**Calculated band gap, ionisation energy and electron affinity for single layers**

The table lists the band gap, ionisation energy and electron affinity of 7 single layers, calculated with PBEsol in VASP. All crystal structures used here come from an earlier relaxation with PBE.

| crystal | band gap (eV) | ionisation energy (eV) | electron affinity (eV) |
|---|---|---|---|
| MoSe2 | 1.456 | 5.4 | 3.930 |
| MgCdCl4 | 4.078 | 8.0 | 3.875 |
| In2TeS | 1.497 | 5.3 | 3.800 |
| GeSe | 1.082 | 4.6 | 3.512 |
| Ge4SeS3 | 1.391 | 4.8 | 3.456 |
| InI | 2.067 | 4.9 | 2.872 |
| MgBeCl4 | 5.848 | 8.0 | 2.134 |

Averaged over the 3 entries that contain selenium, the ionisation energy is 4.9 eV. For the rest it is 6.5 eV. Broadly, a larger band gap goes with a higher ionisation energy in this set. InI runs against this trend: its band gap is larger than that of MoSe2 (2.067 eV against 1.456 eV), yet its ionisation energy, at 4.9 eV, is lower than the 5.4 eV of MoSe2.